### Change in volume per atom and distance to the site's neighbours in point defects in crystals that contain cadmium from calculations

Here, 15 point defects in crystals that contain cadmium are listed with their change in volume per atom and distance to the site's neighbours. Each value was computed with PBEsol in CP2K.

| crystal | crystal structure | defect | change in volume (%) | mean distance to neighbours (Å) |
|---|---|---|---|---|
| Cd4Te3Se | P-43m | I-doped, cell of 32 atoms | 2.83 | 3.097 |
| CdHgTeSe | Pmm2 | 25% Br | 1.33 | 2.974 |
| InCdSbTe | R3m | Bi-doped, cell of 28 atoms | 0.70 | 2.903 |
| Cd3Ni | Cu3Au type | 16.7% Au | −2.63 | 2.877 |
| Cd2SnSe3 | P-3m1 | Ga-doped, cell of 24 atoms | −2.29 | 2.877 |
| CdSnSb2 | R3m | In-doped, cell of 28 atoms | 0.57 | 2.836 |
| Cd3Se2S | P3m1 | 25% Sb | 2.51 | 2.835 |
| Cd3Hg3SeS5 | P3m1 | 6.67% Bi | 2.33 | 2.831 |
| ZnCdTe2 | P-4m2 | Hg-doped, cell of 32 atoms | 0.07 | 2.827 |
| CdGeP2 | I-42d | Te-doped, cell of 40 atoms | 1.14 | 2.762 |
| CdS | wurtzite | Ca-doped, cell of 36 atoms | 1.11 | 2.683 |
| CdTe | wurtzite | 5.56% Ge | −1.24 | 2.642 |
| CdSnAs2 | I-42d | 25% Al | −0.75 | 2.517 |
| Cd2TeSe | R3m | 14.3% P | −2.58 | 2.499 |
| Cd2SnO4 | Imma | Sb-doped, cell of 28 atoms | 2.28 | 2.225 |

The table spans values of the distance to the site's neighbours from 2.225 Å to 3.097 Å. The top value is found for I-doped Cd4Te3Se. The bottom value is found for Sb-doped Cd2SnO4. In this table, the change in volume per atom and the distance to the site's neighbours are not clearly related. Of the crystals in the table, 4 contain tin. Their mean distance to the site's neighbours is 2.614 Å. The mean distance to the site's neighbours of all others is 2.812 Å.